**Crystals of space group I-4: bulk modulus, minimum optical phonon frequency, lattice parameter a and shear modulus**

In this exercise we examine 6 crystals of space group I-4. The table reports their bulk modulus, minimum optical phonon frequency, lattice parameter a and shear modulus, each calculated with SevenNet-0+D3(BJ) as implemented in SevenNet.

\begin{tabular}{lrrrr}
\hline
crystal & bulk modulus (GPa) & min. optical phonon at Γ (cm⁻¹) & a (Å) & shear modulus (GPa) \\
\hline
Li2GePbTe4 & 26 & 14.6 & 6.31 & 3 \\
In2HgS4 & 32 & 48.4 & 5.67 & 13 \\
BSbO4 & 35 & 156.3 & 4.73 & 21 \\
ZrHfTiGeO8 & 211 & 122.6 & 4.92 & 55 \\
YNbSi2O8 & 186 & 152.7 & 4.76 & 82 \\
ZrHfGe2O8 & 221 & 131.4 & 4.89 & 83 \\
\hline
\end{tabular}

The minimum optical phonon frequency is highest for BSbO4, which reaches 156.3 cm⁻¹, and lowest for Li2GePbTe4, which has 14.6 cm⁻¹. A sorting of these crystals by lattice parameter a reproduces, in reverse, the sorting by minimum optical phonon frequency.